# Calculated maximum zone-centre phonon frequency without LO shift, volume per atom and formation energy for crystals of space group Pmmm

Below are calculated maximum zone-centre phonon frequency without LO shift, volume per atom and formation energy for 12 crystals of space group Pmmm. Method: PBEsol, program: VASP.

```
crystal,"max. phonon at Γ, no LO shift (cm⁻¹)",volume per atom (Å³),formation energy (eV/atom)
Mg3ZnF8,515.45,11.102,-3.25
Mg3CdF8,565.61,12.128,-3.17
Mg3HgF8,589.12,12.551,-2.95
SiGe2SnO8,882.31,9.897,-1.91
NbAlCoNi,317.18,12.849,-0.33
Ge3SnTe4,137.47,27.109,-0.12
TaNbW2,256.37,16.471,-0.06
Al5Cu,331.88,15.231,-0.03
FeCoNiPd,264.84,11.767,-0.01
Ag3Pt,186.10,16.087,0.01
TiNbCu2,271.90,14.059,0.01
TiTaCu2,269.94,14.110,0.03
```

SiGe2SnO8 has the highest maximum zone-centre phonon frequency without LO shift in the table at 882.31 cm⁻¹, and Ge3SnTe4 the lowest at 137.47 cm⁻¹. As a rule, though with exceptions, the volume per atom is smaller where the maximum zone-centre phonon frequency without LO shift is higher. This does not hold for Al5Cu and FeCoNiPd, though: the maximum zone-centre phonon frequency without LO shift of Al5Cu is higher (331.88 cm⁻¹ compared with 264.84 cm⁻¹), yet its volume per atom is larger than that of FeCoNiPd (15.231 Å³ compared with 11.767 Å³). Mg3ZnF8 515.45 cm⁻¹, Mg3CdF8 565.61 cm⁻¹, Mg3HgF8 589.12 cm⁻¹: a step down the group each time, and each time a rise in the maximum zone-centre phonon frequency without LO shift. The 3 crystals that contain magnesium have a mean maximum zone-centre phonon frequency without LO shift of 556.73 cm⁻¹, the others one of 324.22 cm⁻¹.